We ran r2SCAN+D3(BJ) calculations in VASP for 11 crystals that contain tin, and the table shows the resulting band gaps. Structure relaxation was done in an earlier step, using PBE. Keep in mind that the mean atomic mass comes from the chemical formula, not from the calculations.

| crystal | structure | band gap (eV) | mean atomic mass (u) |
|---|---|---|---|
| Si2SnO6 | C2 | 3.812 | 30.1 |
| SnO2 | I4_1/amd | 1.832 | 50.2 |
| CdAuSn2 | P-3m1 | 0.000 | 136.7 |
| SnSiO4 | I-4 | 3.784 | 35.1 |
| SnSe2 | P6_222 | 0.482 | 92.2 |
| Li6In5Sn | P3m1 | 0.000 | 61.2 |
| GaInSn2O6 | R3 | 1.062 | 51.8 |
| SnO2 | I-4 | 2.735 | 50.2 |
| SiGe2Sn3O12 | P2 | 2.930 | 40.1 |
| MgSnO3 | C2/m | 2.537 | 38.2 |
| Ge3SnPb2 | I-4m2 | 0.000 | 125.2 |

If you split the table, the 7 crystals that contain oxygen come to a mean band gap of 2.670 eV, compared with 0.120 eV for the rest. Looking at band gap and mean atomic mass side by side, most crystals with a larger band gap show a lower mean atomic mass. An example that goes the other way: the band gap of SnSe2 (0.482 eV) is larger than that of Li6In5Sn (0.000 eV), and still SnSe2 has a higher mean atomic mass, 92.2 u compared with 61.2 u.